### Table of ionisation energy and band gap for films with (110) faces

This table covers 10 films with (110) faces. Its columns give the ionisation energy and band gap. The numbers come from PBE calculations run in the unnamed code.

| crystal | crystal structure | film | ionisation energy (eV) | band gap (eV) |
|---|---|---|---|---|
| BeS(110) | zinc blende | 15.5 Å | 6.5 | 2.79 |
| LiZnP(110) | half-Heusler | 6.1 Å | 4.3 | 0.81 |
| MgSiP2(110) | I-42d | 8.1 Å | 5.4 | 1.10 |
| Ge(110) | diamond | 18.3 Å, H-capped | 4.3 | 0.29 |
| AlP(110) | zinc blende | 3.9 Å | 6.1 | 2.30 |
| InSb(110) | zinc blende | 9.4 Å | 4.6 | 0.71 |
| AlAgSe2(110) | I-42d | 6.4 Å | 5.8 | 1.52 |
| NaLaO2(110) | I4_1/amd | 5.1 Å | 3.0 | 1.13 |
| Li2S(110) | antifluorite | 10.1 Å | 5.4 | 3.47 |
| InAs(110) | zinc blende | 8.7 Å | 4.9 | 0.79 |

There is a tendency in the table. Crystals with a larger band gap generally show a higher ionisation energy. It holds for most crystals, but not necessarily for all. Take NaLaO2(110) and InSb(110) as a counterexample. Their band gap values are 1.13 eV and 0.71 eV. Their ionisation energy values are 3.0 eV and 4.6 eV. So NaLaO2(110) has the larger band gap, but its ionisation energy is lower. Let us start with the band gap. Li2S(110) has the largest band gap in the table, at 3.47 eV. Ge(110) has the smallest, at 0.29 eV.